# Calculated band gap, electron affinity and ionisation energy for films with (110) faces that contain oxygen

Here are 9 films with (110) faces that contain oxygen with their band gap, electron affinity and ionisation energy. These values come from HSE06 calculations run in VASP 6.6.1. The crystal structures were relaxed beforehand with PBEsol, not with the method used for these values.

| crystal | crystal structure | film | band gap (eV) | electron affinity (eV) | ionisation energy (eV) |
|---|---|---|---|---|---|
| CdO(110) | zinc blende | 5.4 Å | 1.95 | 4.43 | 6.37 |
| SrO(110) | rock salt | 5.4 Å | 2.06 | 1.57 | 3.63 |
| Ta2O5(110) | Cmmm | 11.1 Å | 3.85 | 3.73 | 7.59 |
| LuVO4(110) | I4_1/amd | 7.4 Å | 4.15 | 4.54 | 8.69 |
| HfTiO4(110) | I4_1md | 7.1 Å | 4.23 | 4.46 | 8.69 |
| YVO4(110) | I4_1/amd | 7.5 Å | 4.25 | 4.30 | 8.54 |
| SnSiO4(110) | C222_1 | 15.3 Å | 4.27 | 5.29 | 9.56 |
| SiGeO4(110) | C222_1 | 15.0 Å | 5.90 | 3.73 | 9.63 |
| Sc2Si2O7(110) | C2/m | 15.2 Å | 6.13 | 2.25 | 8.38 |

On the whole, ionisation energy and band gap rise together here. Where the ionisation energy is higher, the band gap is usually larger as well. Compare LuVO4(110) with Sc2Si2O7(110). Although LuVO4(110) has the higher ionisation energy, 8.69 eV against 8.38 eV, its band gap of 4.15 eV is smaller than that of Sc2Si2O7(110), 6.13 eV.